Calculated lattice parameter c, lattice parameter b and transverse speed of sound of crystals of space group Cc

The following table gives calculated values for the lattice parameter c, lattice parameter b and transverse speed of sound of 7 crystals of space group Cc. The calculations were carried out in tblite with GFN1-xTB.

```
crystal    c (Å)   b (Å)  transverse speed of sound (km/s)
AlGaInAs3   7.07  12.136                             2.071
Al2GaAs3    6.91  11.958                             2.576
In3AsP2     7.35  12.738                             2.081
Al3AsP2     6.80  11.786                             3.544
Ga2InAsP2   7.02  12.196                             2.659
Al3As2P     6.81  11.801                             3.074
Si2Ge3Sn    7.11  12.310                             2.764
```

There is a general tendency for the transverse speed of sound to be lower where the lattice parameter c is larger. The trend does not hold for Si2Ge3Sn and Al2GaAs3. Although the lattice parameter c of Si2Ge3Sn is larger (7.11 Å compared with 6.91 Å), its transverse speed of sound of 2.764 km/s is higher than the 2.576 km/s of Al2GaAs3.